Table of mean nearest-neighbour distance, density and minimum optical phonon frequency for crystals that contain gallium

The values in this table are calculated mean nearest-neighbour distance, density and minimum optical phonon frequency for 8 crystals that contain gallium, obtained with PBEsol as implemented in the unnamed plane-wave code.

```
crystal    structure  mean nearest-neighbour distance (Å)  density (g/cm³)  min. optical phonon at Γ (cm⁻¹)
AlGaCO           R3m                                1.930            4.336                           143.71
Ga2PN          P-4m2                                2.099            4.977                           127.23
EuAl2GaAs       P3m1                                2.625            5.396                            84.31
GaB6P7           R3m                                1.980            3.328                            70.99
GaTlCu2S4      I-42m                                2.315            5.516                            60.03
Cr2GaAuO4       C2/m                                1.997            7.850                            54.82
AlGaBi2        I-42d                                2.743            6.701                            32.87
AlGa4Bi5        Imm2                                2.741            7.053                            30.74
```

- Of all entries, Cr2GaAuO4 has the highest density (7.850 g/cm³) and GaB6P7 the lowest (3.328 g/cm³).
- Crystals with a higher density mostly have a lower minimum optical phonon frequency.
- Ga2PN departs from this pattern relative to GaB6P7. Its density is higher, 4.977 g/cm³ against 3.328 g/cm³, while its minimum optical phonon frequency is higher, 127.23 cm⁻¹ against 70.99 cm⁻¹.

The calculations do not settle which of these crystals can actually be made. Some of them exist only on paper.